## Computed bulk modulus and band gap for crystals of two elements

The table covers 8 crystals of two elements. Their bulk modulus and band gap were obtained from calculations with r2SCAN+SOC in the unnamed plane-wave code. Unlike the other columns, the mean atomic mass does not come from the calculations but from the formula.

```
crystal     structure  bulk modulus (GPa)  mean atomic mass (u)  band gap (eV)
K2Te     antifluorite                  14                 68.60            2.4
TlI         CsCl type                  20                165.64            1.1
Na2Te    antifluorite                  21                 57.86            2.4
LiI         rock salt                  21                 66.92            4.7
AlSb      zinc blende                  56                 74.37            1.3
HgF2         fluorite                 106                 79.53            1.1
AuZn        CsCl type                 139                131.18            0.0
LuN         rock salt                 186                 94.49            0.1
```

In the table, AuZn has the smallest band gap, 0.0 eV, and LiI the largest, 4.7 eV. Where the band gap is larger, the mean atomic mass is usually lower. The trend does not hold for TlI compared with LuN. With a band gap of 1.1 eV against 0.1 eV, TlI still has the higher mean atomic mass, 165.64 u against 94.49 u.